### Calculated electron affinity, band gap and ionisation energy of films that contain phosphorus

Listed here are 8 films that contain phosphorus with their electron affinity, band gap and ionisation energy, all calculated with HSE06+D3(BJ) using VASP. The geometries were taken from an earlier relaxation with PBEsol.

```
crystal         crystal structure    film  electron affinity (eV)  band gap (eV)  ionisation energy (eV)
GaInSbP(11-20)                R3m   6.4 Å                     4.4          0.820                     5.3
BP(10-10)                wurtzite   5.5 Å                     4.2          1.704                     5.9
Al2PN(11-20)                  R3m   5.2 Å                     4.1          1.652                     5.7
In3Sb2P(010)                 Imm2  13.4 Å                     3.9          1.045                     4.9
AlGaSbP(11-20)               P3m1   8.2 Å                     3.6          1.845                     5.4
In3SbP2(100)                I-4m2   4.3 Å                     3.3          1.789                     5.1
Na3AlP2(001)                 Ibam   9.0 Å                     2.7          1.717                     4.4
AgP2(100)                  P2_1/c  11.3 Å                     2.6          1.761                     4.4
```

The largest band gap in the table belongs to AlGaSbP(11-20), at 1.845 eV, and the smallest to GaInSbP(11-20), at 0.820 eV. Crystals with a larger electron affinity tend to have a smaller band gap.

Compare BP(10-10) with In3Sb2P(010): the electron affinity is 4.2 eV for BP(10-10) and 3.9 eV for In3Sb2P(010), so larger for BP(10-10), whereas the band gap of BP(10-10), 1.704 eV, is larger than that of In3Sb2P(010), 1.045 eV. Another exception is found for AlGaSbP(11-20) and Na3AlP2(001). Of the two, AlGaSbP(11-20) has the larger electron affinity, at 3.6 eV against 2.7 eV, but its band gap (1.845 eV) is larger than that of Na3AlP2(001) (1.717 eV). For the 3 crystals that contain indium, the band gap averages 1.218 eV. The remaining entries average 1.736 eV.